The values in the table come from PBE calculations in the unnamed plane-wave code and give the surface energy and minimum direct gap of 9 films with (0001) faces that contain oxygen.

| crystal | crystal structure | film | surface energy (J/m²) | minimum direct gap (eV) |
|---|---|---|---|---|
| La2O3(0001) | P-3m1 | 6.2 Å | 0.6 | 3.9 |
| MgGeO3(0001) | R-3 | 13.9 Å | 0.9 | 3.7 |
| Y2O3(0001) | R-3c | 5.1 Å | 1.3 | 2.4 |
| Sc2O3(0001) | R-3c | 4.8 Å | 1.4 | 2.9 |
| In2O3(0001) | R-3c | 12.3 Å | 1.0 | 1.2 |
| GaInO3(0001) | R-3 | 19.1 Å | 1.0 | 1.6 |
| SnO2(0001) | P3_121 | 8.5 Å | 0.4 | 1.8 |
| MgTiO3(0001) | R-3 | 18.7 Å | 1.8 | 2.3 |
| Rh2O3(0001) | R-3c | 18.7 Å | 1.2 | 0.5 |

La2O3(0001) has the largest minimum direct gap in the table, 3.9 eV, and Rh2O3(0001) has the smallest, 0.5 eV. The table shows no clear relation between the minimum direct gap and the surface energy.